## Crystals of three elements: computed longitudinal speed of sound, maximum zone-centre phonon frequency without LO shift and bulk modulus

I calculated the longitudinal speed of sound, maximum zone-centre phonon frequency without LO shift and bulk modulus of 12 crystals of three elements with MACE-MPA-0+D3(BJ) in MACE. The results are in the table.

```json
[
  {"crystal": "Al6GaP7", "structure": "Cm", "longitudinal speed of sound (km/s)": 7.707, "max. phonon at Γ, no LO shift (cm⁻¹)": 451.83, "bulk modulus (GPa)": 99.16},
  {"crystal": "AlAgTe2", "structure": "P3m1", "longitudinal speed of sound (km/s)": 3.294, "max. phonon at Γ, no LO shift (cm⁻¹)": 248.92, "bulk modulus (GPa)": 55.60},
  {"crystal": "ScTaO4", "structure": "I-4m2", "longitudinal speed of sound (km/s)": 6.384, "max. phonon at Γ, no LO shift (cm⁻¹)": 651.23, "bulk modulus (GPa)": 171.62},
  {"crystal": "YSc2N3", "structure": "Immm", "longitudinal speed of sound (km/s)": 8.800, "max. phonon at Γ, no LO shift (cm⁻¹)": 557.03, "bulk modulus (GPa)": 184.96},
  {"crystal": "La2Si2O7", "structure": "P2_1/m", "longitudinal speed of sound (km/s)": 5.748, "max. phonon at Γ, no LO shift (cm⁻¹)": 999.58, "bulk modulus (GPa)": 94.50},
  {"crystal": "LuGa3O6", "structure": "Cm", "longitudinal speed of sound (km/s)": 5.620, "max. phonon at Γ, no LO shift (cm⁻¹)": 701.85, "bulk modulus (GPa)": 137.84},
  {"crystal": "Mg2SO4", "structure": "P2/c", "longitudinal speed of sound (km/s)": 5.746, "max. phonon at Γ, no LO shift (cm⁻¹)": 1091.34, "bulk modulus (GPa)": 43.90},
  {"crystal": "GdGa3O6", "structure": "Cm", "longitudinal speed of sound (km/s)": 5.434, "max. phonon at Γ, no LO shift (cm⁻¹)": 686.07, "bulk modulus (GPa)": 127.77},
  {"crystal": "AlInBi2", "structure": "F-43m", "longitudinal speed of sound (km/s)": 2.825, "max. phonon at Γ, no LO shift (cm⁻¹)": 253.47, "bulk modulus (GPa)": 41.24},
  {"crystal": "Ta2Te2S9", "structure": "Fdd2", "longitudinal speed of sound (km/s)": 2.843, "max. phonon at Γ, no LO shift (cm⁻¹)": 358.45, "bulk modulus (GPa)": 27.40},
  {"crystal": "Sc4GaN5", "structure": "R-3m", "longitudinal speed of sound (km/s)": 9.173, "max. phonon at Γ, no LO shift (cm⁻¹)": 651.30, "bulk modulus (GPa)": 218.01},
  {"crystal": "Li2AgCl3", "structure": "Immm", "longitudinal speed of sound (km/s)": 4.336, "max. phonon at Γ, no LO shift (cm⁻¹)": 295.42, "bulk modulus (GPa)": 41.84}
]
```

As a tendency, a higher longitudinal speed of sound goes with a higher bulk modulus. Al6GaP7 and LuGa3O6 go against this. The longitudinal speed of sound of Al6GaP7 is higher (7.707 km/s against 5.620 km/s), but its bulk modulus is lower (99.16 GPa against 137.84 GPa). The same kind of exception occurs for La2Si2O7 and GdGa3O6. Although La2Si2O7 has the higher longitudinal speed of sound of the two (5.748 km/s against 5.434 km/s), its bulk modulus is lower: 94.50 GPa against 127.77 GPa. The longitudinal speed of sound is highest for Sc4GaN5 (9.173 km/s) and lowest for AlInBi2 (2.825 km/s). Averaged over the 3 crystals that contain scandium, the longitudinal speed of sound is 8.119 km/s, against 4.839 km/s for the rest.